For 6 crystals of the WC type that contain silver we compute the density of states near the Fermi level and lattice parameter a with LDA in SIESTA 5.4.2. The table gives the values.

\begin{tabular}{lrr}
\hline
crystal & DOS within 0.2 eV of the Fermi level (states/eV per atom) & a (Å) \\
\hline
CdAg & 0.30 & 2.9426 \\
NiAg & 1.11 & 2.6640 \\
AgPt & 0.38 & 2.7403 \\
CoAg & 1.35 & 2.6492 \\
InAg & 0.27 & 3.1326 \\
AgMo & 0.73 & 2.7244 \\
\hline
\end{tabular}

We rank the crystals by lattice parameter a and by density of states near the Fermi level and obtain two sequences that mirror each other. Among the crystals, InAg reaches the largest lattice parameter a with 3.1326 Å, while CoAg shows the smallest lattice parameter a with 2.6492 Å.